## Table of maximum atomic spin moment and maximum gap near the Fermi level for point defects in crystals that contain gallium

This table gives the maximum atomic spin moment and maximum gap near the Fermi level of 9 point defects in crystals that contain gallium as calculated with SCAN in VASP. The geometries come from a prior relaxation with r2SCAN, a method other than the one used for the properties.

```json
[
  {"crystal": "LuAl2GaO6", "crystal structure": "R3", "defect": "Al vacancy (site 2 of 2), cell of 39 atoms", "max. spin moment of an atom (μB)": 0.4, "max. gap near the Fermi level (eV)": 3.99},
  {"crystal": "Ga3AsP2", "crystal structure": "Cm", "defect": "Ga vacancy (site 4 of 6), cell of 35 atoms", "max. spin moment of an atom (μB)": 0.2, "max. gap near the Fermi level (eV)": 1.06},
  {"crystal": "GaAs", "crystal structure": "zinc blende", "defect": "Fe-doped, cell of 32 atoms", "max. spin moment of an atom (μB)": 3.6, "max. gap near the Fermi level (eV)": 0.30},
  {"crystal": "AlGaS3", "crystal structure": "Cm", "defect": "Al vacancy (4-fold site), cell of 29 atoms", "max. spin moment of an atom (μB)": 0.4, "max. gap near the Fermi level (eV)": 0.82},
  {"crystal": "AlGaIn2N4", "crystal structure": "I-4", "defect": "12.5% Cd", "max. spin moment of an atom (μB)": 0.2, "max. gap near the Fermi level (eV)": 0.99},
  {"crystal": "GaAl3N4", "crystal structure": "P3m1", "defect": "Al vacancy (site 3 of 3), cell of 31 atoms", "max. spin moment of an atom (μB)": 0.6, "max. gap near the Fermi level (eV)": 1.50},
  {"crystal": "Ga4InN5", "crystal structure": "I-4", "defect": "Ga interstitial, cell of 31 atoms", "max. spin moment of an atom (μB)": 0.1, "max. gap near the Fermi level (eV)": 0.64},
  {"crystal": "ScGa2InO6", "crystal structure": "R3", "defect": "Ga vacancy (site 2 of 2), cell of 39 atoms", "max. spin moment of an atom (μB)": 0.5, "max. gap near the Fermi level (eV)": 2.63},
  {"crystal": "ZnGa2O4", "crystal structure": "spinel", "defect": "Zn vacancy, cell of 27 atoms", "max. spin moment of an atom (μB)": 0.4, "max. gap near the Fermi level (eV)": 2.12}
]
```

In the maximum gap near the Fermi level column, the top value is found for the Al vacancy in LuAl2GaO6 and the bottom value for Fe-doped GaAs, 3.99 eV and 0.30 eV respectively. In these data the maximum atomic spin moment does not follow the maximum gap near the Fermi level in any evident way.